### Calculated minimum direct gaps for crystals of space group F-43m that contain oxygen

For 13 crystals of space group F-43m that contain oxygen, the minimum direct gaps were calculated with HSE06@PBE using GPAW 26.7.0. The values are given below. The structures used were not relaxed with the present method but had been relaxed earlier with PBE. Unlike the other columns, the mean atomic mass is taken from the formula rather than from the calculations.

```
crystal,minimum direct gap (eV),mean atomic mass (u)
ZnAl4CdO8,4.747,29.6
SrLaTlWO6,4.135,71.1
MgZnRh4O8,2.541,45.0
K2MgSiO4,4.418,24.3
SrLaTaZnO6,5.556,56.9
BaCaYBiO6,3.738,57.1
BaSrMgTeO6,3.632,47.3
SrLaZnSbO6,3.911,51.0
KNaNbSbO6,4.161,37.3
NaSrLaWO6,4.257,52.9
RbSrLaWO6,4.298,59.2
TlIO4,4.748,65.9
KSrLaWO6,4.287,54.5
```

Within this table, minimum direct gap cannot be predicted from mean atomic mass in any evident way. Of all entries, SrLaTaZnO6 has the largest minimum direct gap, at 5.556 eV, while MgZnRh4O8 has the smallest minimum direct gap, at 2.541 eV. Not all of these crystals are necessarily accessible in practice. Such calculations cannot show this, and some of the structures are hypothetical.